# Surface energy and band gap of films with (010) faces that contain phosphorus, calculated

We calculated surface energy and band gap for 10 films with (010) faces that contain phosphorus. The runs used PBEsol in GPAW. Results are in the table.

| crystal | crystal structure | film | surface energy (J/m²) | band gap (eV) |
|---|---|---|---|---|
| AlIn3As2P2(010) | Cm | 4.1 Å | 0.6 | 1.68 |
| Al5As3P2(010) | Cm | 7.9 Å | 0.9 | 1.14 |
| Ga5AsP4(010) | Cm | 5.8 Å | 0.9 | 0.30 |
| NbMnP(010) | Pnma | 5.4 Å | 2.9 | 0.00 |
| In4AsP3(010) | Cm | 6.3 Å | 0.6 | 1.14 |
| ZrRuP(010) | Pnma | 5.8 Å | 2.6 | 0.00 |
| Al6Sb3As2P(010) | Cm | 6.2 Å | 0.7 | 0.00 |
| In6Sb2AsP3(010) | Cm | 6.5 Å | 0.5 | 0.44 |
| TaNb2P3(010) | Cc | 14.1 Å | 2.6 | 0.00 |
| Al6Sb3AsP2(010) | Cm | 12.4 Å | 0.6 | 0.56 |

NbMnP(010) has the highest surface energy in the table, at 2.9 J/m². In6Sb2AsP3(010) has the lowest, at 0.5 J/m². In most cases, a higher surface energy goes with a smaller band gap. The trend fails for Al5As3P2(010) and In6Sb2AsP3(010). Of the two, Al5As3P2(010) has the higher surface energy, at 0.9 J/m² against 0.5 J/m². Yet its band gap of 1.14 eV is larger than the 0.44 eV of In6Sb2AsP3(010). Mean surface energy: 0.7 J/m² for the 7 crystals that contain arsenic, 2.7 J/m² for the rest.